# Density of states near the Fermi level and surface energy across films with (0001) faces

I ran PBEsol calculations in Quantum ESPRESSO 7.5 for 10 films with (0001) faces, and the table collects their density of states near the Fermi level and surface energy.

| crystal | crystal structure | film | DOS within 0.2 eV of the Fermi level (states/eV per atom) | surface energy (J/m²) |
|---|---|---|---|---|
| Ta2Co9Mo(0001) | R-3m | 12.3 Å | 1.302 | 3.161 |
| Ru(0001) | hcp | 12.7 Å | 0.966 | 2.973 |
| V2O3(0001) | R-3c | 4.7 Å | 0.713 | 1.874 |
| TaGe2(0001) | P6_222 | 4.5 Å | 0.645 | 1.812 |
| Mg(0001) | R-3m | 20.8 Å | 0.424 | 0.608 |
| Au(0001) | P6_3/mmc | 11.9 Å | 0.323 | 0.995 |
| Al3Cu2(0001) | P-3m1 | 15.0 Å | 0.309 | 1.359 |
| Ag(0001) | hcp | 21.1 Å | 0.308 | 1.003 |
| CuAu2(0001) | P-3m1 | 13.3 Å | 0.290 | 0.836 |
| Sb(0001) | R-3m | 18.4 Å | 0.112 | 0.280 |

- Where the surface energy is higher, the density of states near the Fermi level is usually higher too.
- One case against the trend: for Ag(0001) the surface energy is 1.003 J/m² and the density of states near the Fermi level is 0.308 states/eV per atom, for Mg(0001) the surface energy is 0.608 J/m² and the density of states near the Fermi level is 0.424 states/eV per atom. The higher surface energy here comes with the lower density of states near the Fermi level.
- The highest surface energy in the table belongs to Ta2Co9Mo(0001) (3.161 J/m²), the lowest to Sb(0001) (0.280 J/m²).